The table below holds calculated values of degree of spin polarisation near the Fermi level, maximum atomic spin moment and formation energy for 10 crystals of space group P4mm. All of them come from PBE runs in VASP.

```json
[
  {"crystal": "BaNi2AsP", "degree of spin polarisation (%)": 44.55, "max. spin moment of an atom (μB)": 0.2, "formation energy (eV/atom)": -0.638},
  {"crystal": "CeTi2Si2Sb", "degree of spin polarisation (%)": 35.70, "max. spin moment of an atom (μB)": 0.6, "formation energy (eV/atom)": -0.408},
  {"crystal": "ZrHfCo6B", "degree of spin polarisation (%)": 64.87, "max. spin moment of an atom (μB)": 0.7, "formation energy (eV/atom)": -0.353},
  {"crystal": "CeTi2Ga2Sb", "degree of spin polarisation (%)": 44.93, "max. spin moment of an atom (μB)": 0.7, "formation energy (eV/atom)": -0.285},
  {"crystal": "CeTi2Ge2Sb", "degree of spin polarisation (%)": 39.58, "max. spin moment of an atom (μB)": 0.8, "formation energy (eV/atom)": -0.431},
  {"crystal": "Co2CuAg", "degree of spin polarisation (%)": 57.65, "max. spin moment of an atom (μB)": 1.7, "formation energy (eV/atom)": 0.190},
  {"crystal": "Co3Ni4Cu", "degree of spin polarisation (%)": 72.67, "max. spin moment of an atom (μB)": 1.7, "formation energy (eV/atom)": 0.027},
  {"crystal": "MnFeNi2", "degree of spin polarisation (%)": 28.76, "max. spin moment of an atom (μB)": 2.3, "formation energy (eV/atom)": 0.038},
  {"crystal": "FeCo3Ni3Pt", "degree of spin polarisation (%)": 65.81, "max. spin moment of an atom (μB)": 2.8, "formation energy (eV/atom)": -0.048},
  {"crystal": "MnPdPt2", "degree of spin polarisation (%)": 10.61, "max. spin moment of an atom (μB)": 3.8, "formation energy (eV/atom)": -0.175}
]
```

BaNi2AsP shows the lowest formation energy, -0.638 eV/atom, and Co2CuAg the highest, 0.190 eV/atom. Crystals with a larger maximum atomic spin moment mostly have a higher formation energy as well.

MnPdPt2 and Co2CuAg go against this tendency: MnPdPt2 has the larger maximum atomic spin moment (3.8 μB against 1.7 μB), yet its formation energy is lower (-0.175 eV/atom against 0.190 eV/atom). Averaged over the 4 crystals that contain cobalt, the formation energy is -0.046 eV/atom. The remaining crystals average -0.317 eV/atom.